This table covers 6 crystals of three elements. Its columns give the maximum zone-centre phonon frequency without LO shift, mean nearest-neighbour distance and minimum optical phonon frequency. The numbers come from PBE+SOC calculations run in SIESTA 5.4.2. One column is different from the others. The mean atomic mass comes from the formula, not from the calculations.

| crystal | structure | max. phonon at Γ, no LO shift (cm⁻¹) | mean nearest-neighbour distance (Å) | min. optical phonon at Γ (cm⁻¹) | mean atomic mass (u) |
|---|---|---|---|---|---|
| RbLiH2 | P4/mmm | 884.31 | 2.71 | −539.01 | 23.61 |
| RbKH2 | P4/mmm | 623.75 | 2.95 | 69.49 | 31.65 |
| CsRbH2 | P4/mmm | 552.06 | 3.13 | 48.03 | 55.10 |
| NaBrF2 | R-3m | 462.46 | 2.07 | −46.80 | 35.22 |
| Ga2AsP | P-4m2 | 336.29 | 2.44 | 88.23 | 61.34 |
| Cd2TeSe | P-4m2 | 166.70 | 2.73 | 27.81 | 107.85 |

There is a tendency in the table. Crystals with a higher maximum zone-centre phonon frequency without LO shift generally show a lower mean atomic mass. It holds for most crystals, but not necessarily for all. Not every crystal follows this trend. Compare CsRbH2 with NaBrF2. CsRbH2 has the higher maximum zone-centre phonon frequency without LO shift of the two, 552.06 cm⁻¹ against 462.46 cm⁻¹. Yet its mean atomic mass is higher, 55.10 u against 35.22 u. The maximum zone-centre phonon frequency without LO shift is highest for RbLiH2. Its value is 884.31 cm⁻¹. The maximum zone-centre phonon frequency without LO shift is lowest for Cd2TeSe. Its value is 166.70 cm⁻¹.

Here is a simple rule for reading this table. Each negative frequency is really an imaginary one. Imaginary frequencies tell us that the structure is unstable in this form.